# Arsenic-doped crystals: distance to the site's neighbours, substitution energy and maximum gap near the Fermi level

Using GPAW with PBEsol, we calculated the distance to the site's neighbours, substitution energy and maximum gap near the Fermi level of 14 arsenic-doped crystals. The results are tabulated here.

\begin{tabular}{lrrrrr}
\hline
crystal & crystal structure & defect & mean distance to neighbours (Å) & substitution energy (eV) & max. gap near the Fermi level (eV) \\
\hline
SiC & zinc blende & As-doped, cell of 54 atoms & 2.20 & 3.3 & 1.0 \\
ZnS & R3m & As-doped, −1\% biaxial strain in the (111) plane, cell of 32 atoms & 2.36 & 2.7 & 1.8 \\
Zn2SeS & R3m & As-doped, cell of 28 atoms & 2.37 & 2.4 & 1.2 \\
SiGeS4 & I-4 & As-doped, cell of 30 atoms & 2.40 & 1.8 & 0.9 \\
Al6Te2Se3S & – & As-doped, sheet, cell of 36 atoms & 2.43 & 1.8 & 1.3 \\
Si5Ge3 & Pm & As-doped, cell of 32 atoms & 2.45 & 0.5 & 0.4 \\
SiGe & P3m1 & As-doped, cell of 36 atoms & 2.46 & 0.5 & 0.2 \\
Si5Ge & Pmma & As-doped, cell of 48 atoms & 2.46 & 0.4 & 0.3 \\
Si7Ge3 & R3m & As-doped, cell of 30 atoms & 2.46 & 0.5 & 0.3 \\
Si2Ge & Cm & As-doped, cell of 24 atoms & 2.46 & 0.4 & 0.2 \\
Si3Ge5 & Cm & As-doped, cell of 32 atoms & 2.49 & 0.5 & 0.4 \\
SiGe3 & R3m & As-doped, cell of 28 atoms & 2.52 & 0.5 & 0.3 \\
CdSe & zinc blende & As-doped, cell of 32 atoms & 2.56 & 2.0 & 0.4 \\
Hf3Se5S & – & As-doped, sheet, cell of 36 atoms & 2.62 & 2.4 & 0.3 \\
\hline
\end{tabular}

The largest distance to the site's neighbours in the table belongs to As-doped Hf3Se5S (2.62 Å), the smallest to As-doped SiC (2.20 Å). Where the maximum gap near the Fermi level is larger, the distance to the site's neighbours is usually smaller. An exception is As-doped CdSe, whose maximum gap near the Fermi level of 0.4 eV exceeds that of As-doped SiGe (0.2 eV), yet whose distance to the site's neighbours (2.56 Å) is larger than that of As-doped SiGe (2.46 Å). Only neutral defects are treated, and each energy refers to exchange of atoms with the pure elements.